This table gives c-axis Drude plasma energy and basal-plane phonon-limited resistivity at 300 K for 7 crystals of space group P4/mmm. The values are not measured. They were calculated with r2SCAN, using the unnamed plane-wave code.

| crystal | c-axis Drude plasma energy (eV) | basal-plane phonon-limited resistivity at 300 K (μΩ cm) |
|---|---|---|
| ZnNi | 8.0 | 5.0 |
| AlCu3 | 8.8 | 4.1 |
| CuPt3 | 6.2 | 11.8 |
| InAg2Au | 8.0 | 6.4 |
| Y3Zn2Au | 3.3 | 40.1 |
| ZnPt | 8.9 | 3.7 |
| ZnPd | 9.1 | 5.0 |

ZnPd has the highest c-axis Drude plasma energy, 9.1 eV. Y3Zn2Au has the lowest, 3.3 eV. The table shows a tendency for the basal-plane phonon-limited resistivity at 300 K to decrease as the c-axis Drude plasma energy increases. Some crystals do not fit this tendency. The tendency does not hold for ZnPd and AlCu3. For ZnPd, the c-axis Drude plasma energy is 9.1 eV and the basal-plane phonon-limited resistivity at 300 K is 5.0 μΩ cm. For AlCu3, they are 8.8 eV and 4.1 μΩ cm. So ZnPd has the higher c-axis Drude plasma energy but the higher basal-plane phonon-limited resistivity at 300 K.